Here we look at 14 crystals of space group C222 that contain oxygen. For each one, the table gives the lattice parameter c and lattice parameter b, calculated with PET-OMat-S using UPET.

| crystal | c (Å) | b (Å) |
|---|---|---|
| HfNb3O8 | 5.81 | 9.27 |
| WSi2O6 | 6.36 | 9.94 |
| ZrTiV2O8 | 5.44 | 10.00 |
| HfTi2MoO8 | 5.53 | 10.01 |
| Hf2GeO6 | 6.53 | 10.09 |
| ZrTi2NbO8 | 5.55 | 10.17 |
| ZrHfV2O8 | 5.52 | 10.17 |
| HfNbGe2O8 | 5.47 | 10.23 |
| Hf2TiO6 | 6.62 | 10.32 |
| TiSn3O8 | 5.61 | 10.40 |
| ZrHf2TiO8 | 5.61 | 10.44 |
| Zr2HfTiO8 | 5.61 | 10.50 |
| ScNb2GaO8 | 5.50 | 10.53 |
| Zr3TiO8 | 5.62 | 10.55 |

Sorting the crystals by lattice parameter b does not bring any order into the lattice parameter c. In this table, the two properties are not clearly related. Among these crystals, the lattice parameter b is largest for Zr3TiO8, where it reaches 10.55 Å. It is smallest for HfNb3O8, at 9.27 Å.